Calculated Young's modulus, transverse speed of sound, Poisson's ratio and longitudinal speed of sound of crystals that contain bismuth

Below are 11 crystals that contain bismuth with their Young's modulus, transverse speed of sound, Poisson's ratio and longitudinal speed of sound. The values come from calculations with PET-MAD-S 1.6, run in UPET.

| crystal | structure | Young's modulus (GPa) | transverse speed of sound (km/s) | Poisson's ratio | longitudinal speed of sound (km/s) |
|---|---|---|---|---|---|
| Cs3BiAs2F18 | P-3 | 20.7 | 1.373 | 0.279 | 2.479 |
| ThBi | CsCl type | 39.0 | 1.078 | 0.404 | 2.682 |
| InBi | zinc blende | 42.9 | 1.541 | 0.288 | 2.827 |
| Li4Ag2BiSb | P4/nmm | 41.5 | 1.561 | 0.312 | 2.987 |
| Ga2InBi3 | P3m1 | 55.3 | 1.751 | 0.263 | 3.087 |
| In2AgBiSe2 | I-4m2 | 34.6 | 1.426 | 0.365 | 3.092 |
| GeBiTe2 | P2/m | 46.0 | 1.537 | 0.343 | 3.145 |
| SnBi2Se4 | Cmme | 62.7 | 1.881 | 0.284 | 3.422 |
| Ca2Bi | I4/mmm | 59.0 | 2.263 | 0.184 | 3.637 |
| Sr3BiN | Pm-3m | 86.4 | 2.540 | 0.182 | 4.072 |
| V6BiSb3 | R3m | 104.0 | 2.186 | 0.343 | 4.476 |

Most pairs of crystals follow one pattern. The one with the higher Young's modulus also has the higher transverse speed of sound. One exception is GeBiTe2 against Li4Ag2BiSb. GeBiTe2 has the higher Young's modulus (46.0 GPa against 41.5 GPa), but its transverse speed of sound is lower: 1.537 km/s against 1.561 km/s. The Young's modulus is highest for V6BiSb3 (104.0 GPa) and lowest for Cs3BiAs2F18 (20.7 GPa).